Here we collect calculated median optical transition energy, onset of strong absorption and reflectance at 589 nm for 8 crystals that contain zinc. The calculations used r2SCAN (shifted to the HSE06 gap) and were run in VASP 6.6.1. The mean atomic mass in the table is not a result of the calculations. It follows directly from the formula.

```
crystal       structure  median optical transition energy (eV)  onset of absorption above 10 per μm (eV)  mean atomic mass (u)  reflectance at 589 nm (%)
Ta2ZnO6        P4_2/mnm                                   8.65                                     4.938                 58.14                         14
ZnCu2GeS4           I-4                                   6.36                                     2.664                 49.17                         26
ZnIn2SnSb4        I-42m                                   3.22                                     1.550                112.60                         42
ZnBeSn2As4        I-42m                                   4.22                                     2.096                 76.44                         37
ZnCu2GeSe4        I-42m                                   4.81                                     1.753                 72.62                         31
ZnGa2In2CdO8         Pm                                  10.33                                     4.138                 48.20                         11
Mg2Zn3TeS4          R3m                                   6.95                                     4.197                 50.06                         16
ZnCu2GeS4         I-42m                                   6.39                                     2.541                 49.17                         25
```

The reflectance at 589 nm is highest for ZnIn2SnSb4 (42 %) and lowest for ZnGa2In2CdO8 (11 %). Ranking the crystals by median optical transition energy gives the same sequence as ranking them by reflectance at 589 nm, only reversed, with no exceptions. Calculations of this kind do not tell us whether all of these crystals can actually be made, and some of them exist only on paper.